The table lists the transverse speed of sound, elastic constant C33, elastic constant C44 and density of 7 crystals of space group P6_3mc, calculated with MACE-MPA-0 in MACE.

| crystal | transverse speed of sound (km/s) | C33 (GPa) | C44 (GPa) | density (g/cm³) |
|---|---|---|---|---|
| TiMoSiC | 4.000 | 193.1 | 108.23 | 5.98 |
| NbAlWC | 3.197 | 254.1 | 119.59 | 9.49 |
| CaIn2SbP | 2.015 | 65.7 | 21.60 | 4.81 |
| BaIn2SbP | 1.916 | 56.5 | 22.66 | 5.24 |
| SrIn2SbP | 1.971 | 60.1 | 21.80 | 5.04 |
| MgIn2SbP | 1.703 | 73.0 | 13.86 | 5.03 |
| TiAlWC | 3.779 | 347.0 | 134.97 | 8.40 |

On the whole, the elastic constant C44 is higher where the transverse speed of sound is higher. The tendency does not hold for CaIn2SbP and BaIn2SbP. Although CaIn2SbP has the higher transverse speed of sound of the two (2.015 km/s, 1.916 km/s), its elastic constant C44 of 21.60 GPa is lower than the 22.66 GPa of BaIn2SbP. No monotonic trend in the transverse speed of sound appears down the group in MgIn2SbP 1.703 km/s, CaIn2SbP 2.015 km/s, SrIn2SbP 1.971 km/s, BaIn2SbP 1.916 km/s.